## A table of films with (100) faces with their work function and density of states near the Fermi level

The table below lists the work function and density of states near the Fermi level of 7 films with (100) faces, as calculated with r2SCAN in VASP. The crystal structures used here had previously been relaxed with PBE.

<table>
<tr><th>crystal</th><th>crystal structure</th><th>film</th><th>work function (eV)</th><th>DOS within 0.2 eV of the Fermi level (states/eV per atom)</th></tr>
<tr><td>PdSi(100)</td><td>Pnma</td><td>8.4 Å</td><td>4.876</td><td>0.340</td></tr>
<tr><td>AlCu3(100)</td><td>Pmmn</td><td>8.5 Å</td><td>4.858</td><td>0.372</td></tr>
<tr><td>TiNiSi2(100)</td><td>Pmn2_1</td><td>9.5 Å</td><td>4.356</td><td>0.445</td></tr>
<tr><td>TiMoN(100)</td><td>I-4m2</td><td>4.2 Å</td><td>3.694</td><td>0.522</td></tr>
<tr><td>CoMo2S4(100)</td><td>C2/m</td><td>11.3 Å</td><td>3.912</td><td>0.538</td></tr>
<tr><td>Nb4CN2(100)</td><td>I4/mmm</td><td>4.4 Å</td><td>3.235</td><td>0.589</td></tr>
<tr><td>TaMoN(100)</td><td>P4/nmm</td><td>6.2 Å</td><td>3.838</td><td>0.643</td></tr>
</table>

The density of states near the Fermi level is highest for TaMoN(100), which reaches 0.643 states/eV per atom, and lowest for PdSi(100), which has 0.340 states/eV per atom. The work function and the density of states near the Fermi level tend to move in opposite directions: where the work function is larger, the density of states near the Fermi level is mostly lower.

The tendency does not hold in every case. Compare CoMo2S4(100) and TiMoN(100): the former has the larger work function (3.912 eV against 3.694 eV), but its density of states near the Fermi level is higher (0.538 states/eV per atom against 0.522 states/eV per atom). Grouping the table, we obtain a mean density of states near the Fermi level of 0.585 states/eV per atom for the 3 crystals that contain nitrogen and of 0.424 states/eV per atom for all others.